Collected here are 8 crystals of three elements together with their Young's modulus and entropy at 298 K, as calculated in VASP 6.6.1 with PBEsol. The mean atomic mass in the table is not a result of the calculations but follows directly from the formula.

| crystal | structure | Young's modulus (GPa) | mean atomic mass (u) | entropy at 298 K (J/(K·mol of atoms)) |
|---|---|---|---|---|
| Hf3TiB8 | P6/mmm | 582.16 | 55.82 | 13 |
| ScTiN2 | P4/mmm | 458.59 | 30.21 | 15 |
| TaNbAl6 | Cmmm | 261.07 | 54.47 | 23 |
| CoPdO2 | R-3m | 238.27 | 49.34 | 16 |
| CuRhO2 | R-3m | 127.47 | 49.61 | 20 |
| AlIn2As3 | P-3m1 | 66.23 | 80.23 | 42 |
| KHgAs | P6_3/mmc | 42.49 | 104.87 | 48 |
| HgCdSe2 | P-4m2 | 39.97 | 117.74 | 46 |

Crystals with a higher Young's modulus tend to have a lower entropy at 298 K. One exception is TaNbAl6, which has a higher Young's modulus than CoPdO2 (261.07 GPa against 238.27 GPa) but a higher entropy at 298 K (23 J/(K·mol of atoms) against 16 J/(K·mol of atoms)).